This table contains 6 films that contain silver together with their band gap, ionisation energy and electron affinity, each calculated with PBEsol as implemented in VASP.

| crystal | crystal structure | film | band gap (eV) | ionisation energy (eV) | electron affinity (eV) |
|---|---|---|---|---|---|
| Ag8SeO3(111) | – | 11 Å, Se at the surface | 0.64 | 5.1 | 4.456 |
| GaAgSeS(010) | Cc | 8.2 Å | 1.49 | 5.7 | 4.214 |
| Ag2Se(100) | Cmcm | 9.2 Å | 1.31 | 5.5 | 4.193 |
| Li3Ag2I5(001) | – | 15 Å, Ag at the surface | 0.86 | 5.0 | 4.180 |
| AgHF2(11-20) | R-3m | 3.7 Å | 2.49 | 6.4 | 3.941 |
| BaAgBi(11-20) | P6_3/mmc | 4.9 Å | 0.78 | 3.7 | 2.890 |

The band gap ranges from 0.64 eV for Ag8SeO3(111) to 2.49 eV for AgHF2(11-20). The band gap tends to increase with the ionisation energy: crystals whose ionisation energy is higher mostly have a larger band gap. Compared with Li3Ag2I5(001), Ag8SeO3(111) has a higher ionisation energy (5.1 eV against 5.0 eV) and nevertheless a smaller band gap (0.64 eV against 0.86 eV).